Calculations with PBEsol in VASP were carried out for 14 films that contain selenium, and the resulting mean nearest-neighbour distance, density of states near the Fermi level and surface energy are tabulated below.

| crystal | crystal structure | film | mean nearest-neighbour distance (Å) | DOS within 0.2 eV of the Fermi level (states/eV per atom) | surface energy (J/m²) |
|---|---|---|---|---|---|
| Ta2SeC(010) | Imm2 | 4.8 Å | 2.26 | 0.735 | 2.334 |
| Pd7Se2(010) | P2_1/c | 8.0 Å | 2.44 | 0.677 | 1.209 |
| Ni3Se4(001) | C2/m | 10.5 Å | 2.30 | 0.680 | 1.035 |
| LaSe(110) | rock salt | 8.5 Å | 2.94 | 0.628 | 1.003 |
| CoSe(10-10) | NiAs type | 9.2 Å | 2.35 | 0.925 | 0.665 |
| Ti2GaSeS2(100) | C2 | 7.1 Å | 2.42 | 0.665 | 0.622 |
| NiSe(10-10) | NiAs type | 6.3 Å | 2.40 | 0.676 | 0.585 |
| Cd2SnTeSe2(11-20) | P-3m1 | 6.3 Å | 2.82 | 0.398 | 0.556 |
| CoNiSe4(110) | P2/m | 8.7 Å | 2.33 | 0.802 | 0.520 |
| YSe(001) | rock salt | 8.5 Å | 2.76 | 0.395 | 0.519 |
| TlCu2Se2(101) | I4/mmm | 7.3 Å | 2.51 | 0.396 | 0.378 |
| PdSe2(001) | Pa-3 | 9.3 Å | 2.45 | 0.553 | 0.351 |
| Bi2TeSe(11-20) | R-3m | 9.4 Å | 2.89 | 0.541 | 0.343 |
| In2TeSe(11-20) | R-3m | 4.2 Å | 2.79 | 0.470 | 0.323 |

The mean nearest-neighbour distance and the density of states near the Fermi level are seen to move in opposite directions in most cases, so that crystals with a larger mean nearest-neighbour distance tend to show a lower density of states near the Fermi level. The trend does not hold for LaSe(110) and TlCu2Se2(101): although LaSe(110) has the larger mean nearest-neighbour distance of the two (2.94 Å against 2.51 Å), its density of states near the Fermi level of 0.628 states/eV per atom is higher than the 0.396 states/eV per atom of TlCu2Se2(101). A second departure from the trend is seen for Bi2TeSe(11-20) and YSe(001). Here the larger mean nearest-neighbour distance is held by Bi2TeSe(11-20), at 2.89 Å as opposed to 2.76 Å, whereas its density of states near the Fermi level of 0.541 states/eV per atom is higher than the value of 0.395 states/eV per atom calculated for YSe(001).